Table of formation energy, mean nearest-neighbour distance and band gap, crystals of space group Amm2 that contain tin

Set: 12 crystals of space group Amm2 that contain tin. Quantities: formation energy, mean nearest-neighbour distance and band gap. Source: r2SCAN calculations in VASP 6.6.1.

```
crystal       formation energy (eV/atom)  mean nearest-neighbour distance (Å)  band gap (eV)
Lu3InPt3Sn2                       -1.126                                2.838          0.000
In2Au2SnSb                        -0.137                                2.861          0.000
CdSnSb2                           -0.036                                2.805          0.000
NiCu5Sn2                           0.000                                2.577          0.000
Th3Co3SnPb2                       -0.327                                2.805          0.000
Si5Ge2Sn                           0.077                                2.400          0.351
CdCu2SnTeSe3                      -0.392                                2.497          0.000
GeSn                               0.281                                2.730          0.000
Si7Sn                              0.087                                2.381          0.380
BaCaSn2O6                         -2.436                                2.154          1.944
AgAu2Sn                           -0.018                                2.879          0.000
Ag3Sn4                             0.167                                2.974          0.000
```

In most cases, where the mean nearest-neighbour distance is larger, the band gap is smaller. Top of the range in mean nearest-neighbour distance: Ag3Sn4, 2.974 Å. Bottom: BaCaSn2O6, 2.154 Å.